This table holds effective hole mass, band gap and effective electron mass of 9 crystals that contain calcium. Each value is an SCAN result from VASP 6.6.1. Structures come from an earlier relaxation with r2SCAN.

```
crystal            hole mass (mₑ)  band gap (eV)  electron mass (mₑ)
Ca8Bi3AsO2 (Amm2)           0.234           1.19                0.24
Ca4BiAsO (Cmcm)             0.253           1.25                0.26
Ca8BiAs3O2 (Amm2)           0.323           1.48                0.28
CaMgMo2N6 (Cm)              1.141           0.46                0.81
Ca3HfGeO7 (I4mm)            1.351           3.50                0.53
CaHf2PbO6 (I-42m)           1.363           3.76                0.45
Ca2HfO4 (Pbam)              1.515           4.30                0.66
Ca2PbO4 (Pbam)              1.808           1.82                0.39
Ca2GeO4 (Pbam)              1.950           3.31                0.40
```

Sorting by effective hole mass brings out a trend. A larger effective hole mass generally means a larger band gap. The tendency does not always hold. For CaMgMo2N6, the effective hole mass is larger than for Ca4BiAsO (1.141 mₑ against 0.253 mₑ), and still its band gap is smaller (0.46 eV against 1.25 eV). Split the table into the 3 crystals that contain hafnium and the rest. The mean band gap is 3.85 eV in the first group and 1.58 eV in the second. The band gap ranges from 0.46 eV for CaMgMo2N6 to 4.30 eV for Ca2HfO4.